### Crystals that contain aluminium: calculated Debye temperature and electron–phonon coupling constant

For 7 crystals that contain aluminium I computed Debye temperature and electron–phonon coupling constant at the r2SCAN level in the unnamed plane-wave code. The table gives the values.

| crystal | structure | elastic Debye temperature (K) | electron–phonon coupling λ |
|---|---|---|---|
| TiAl3 | I4/mmm | 697.8 | 0.17 |
| Ti3AlC2 | P6_3/mmc | 803.4 | 0.20 |
| Al2NiCu | P4/mmm | 513.2 | 0.23 |
| AlCu | R-3m | 417.4 | 0.31 |
| YAl2 | cubic Laves | 496.3 | 0.35 |
| AlCuPt | P3m1 | 313.3 | 0.39 |
| Al3Ag | I4/mmm | 330.0 | 0.52 |

- The largest value of Debye temperature in this set, 803.4 K, is that of Ti3AlC2. The smallest, 313.3 K, is that of AlCuPt.
- In most cases a larger electron–phonon coupling constant goes along with a lower Debye temperature.
- An exception is Ti3AlC2: its electron–phonon coupling constant (0.20) is larger than that of TiAl3 (0.17), yet its Debye temperature (803.4 K) is higher than that of TiAl3 (697.8 K).
- The mean Debye temperature is 414.6 K for the 3 crystals that contain copper and 581.9 K for those that do not.